We report the band gap and ionisation energy of 7 films with (110) faces that contain nitrogen, calculated at the PBEsol level with GPAW. The structures used here come from relaxations with PBE.

| crystal | crystal structure | film | band gap (eV) | ionisation energy (eV) |
|---|---|---|---|---|
| LiSi2N3(110) | Cmc2_1 | 13.8 Å | 3.70 | 5.6 |
| BN(110) | zinc blende | 5.1 Å | 2.50 | 6.5 |
| GaN(110) | zinc blende | 6.4 Å | 1.56 | 5.9 |
| NbNO(110) | I4_1md | 4.2 Å | 1.02 | 5.6 |
| YN(110) | rock salt | 3.5 Å | 0.90 | 2.8 |
| Al2Ga2PN3(110) | Fmm2 | 11.9 Å | 0.90 | 4.5 |
| YScInN3(110) | I4mm | 4.7 Å | 0.49 | 3.7 |

We find the smallest band gap for YScInN3(110), 0.49 eV, and the largest for LiSi2N3(110), 3.70 eV. The data show a tendency for band gap to be larger where ionisation energy is higher. This does not hold for GaN(110) and LiSi2N3(110): GaN(110) has the higher ionisation energy (5.9 eV against 5.6 eV), but its band gap is smaller (1.56 eV against 3.70 eV).